Using GPAW 26.7.0, the density of states near the Fermi level and density of the 15 crystals that contain niobium collected in this table were computed with WC. No calculation is involved in the mean atomic mass, which follows from the composition given by the formula.

| crystal | DOS within 0.2 eV of the Fermi level (states/eV per atom) | density (g/cm³) | mean atomic mass (u) |
|---|---|---|---|
| TaNb (R-3m) | 1.450 | 12.542 | 136.93 |
| NbS (zinc blende) | 1.222 | 5.149 | 62.48 |
| NbS (NiAs type) | 1.054 | 6.728 | 62.48 |
| NbCo2Ru (P4/mmm) | 1.032 | 10.286 | 77.96 |
| NbMo (R-3m) | 0.902 | 9.313 | 94.43 |
| NbW (R-3m) | 0.892 | 13.498 | 138.37 |
| NbCu (CsCl type) | 0.662 | 8.776 | 78.23 |
| NbCo2Ni (P4/mmm) | 0.655 | 9.515 | 67.37 |
| NbCo2Pt (P4/mmm) | 0.538 | 12.986 | 101.46 |
| NbMoC2 (P4/mmm) | 0.458 | 8.338 | 53.22 |
| NbGe2 (P6_222) | 0.437 | 8.267 | 79.39 |
| Nb2VC3 (P-3m1) | 0.426 | 7.319 | 45.46 |
| NbB2 (P6/mmm) | 0.343 | 6.961 | 38.18 |
| TaNbC (P3m1) | 0.302 | 11.501 | 95.29 |
| NbVN2 (Pmm2) | 0.138 | 7.434 | 42.97 |

In most cases, a higher density goes together with a higher mean atomic mass. Compared with NbS (zinc blende), NbVN2 has a higher density (7.434 g/cm³ vs. 5.149 g/cm³) and still a lower mean atomic mass (42.97 u vs. 62.48 u), contrary to the trend. For NbS (zinc blende) the mean atomic mass is higher than for NbVN2, yet the density is lower. This follows from the volumes per atom, 20.150 Å³ for NbS (zinc blende) and 9.597 Å³ for NbVN2: the extra room taken up by each atom of NbS (zinc blende) outweighs its greater mass. The lowest density is found for NbS (zinc blende) (5.149 g/cm³), the highest density for NbW (13.498 g/cm³).